The following mean nearest-neighbour distance and surface energy values were obtained from Quantum ESPRESSO calculations with PBEsol. The set comprised 9 films with (11-20) faces.

```
crystal,crystal structure,film,mean nearest-neighbour distance (Å),surface energy (J/m²)
NbVN2(11-20),P3m1,6.1 Å,1.88,1.66
LiTaO3(11-20),R3c,7.7 Å,1.90,1.46
VN(11-20),WC type,5.4 Å,1.94,3.63
ScGaInN3(11-20),P3m1,6.3 Å,2.03,1.87
Si3Ge5C2(11-20),R3m,5.4 Å,2.10,0.74
Sc3InN4(11-20),R-3m,8.0 Å,2.14,2.58
Cd2PI(11-20),R3m,6.5 Å,2.54,0.28
Pb2SeS(11-20),P3m1,5.0 Å,2.73,0.19
GeSn4Te4Se(11-20),R3m,4.3 Å,2.83,0.27
```

- As a rule, where the surface energy was higher, the mean nearest-neighbour distance was smaller.
- Against the tendency, Sc3InN4(11-20) shows a higher surface energy than LiTaO3(11-20) (2.58 J/m² vs. 1.46 J/m²), while its mean nearest-neighbour distance is larger (2.14 Å vs. 1.90 Å).
- Of all entries, VN(11-20) had the highest surface energy (3.63 J/m²) and Pb2SeS(11-20) the lowest (0.19 J/m²).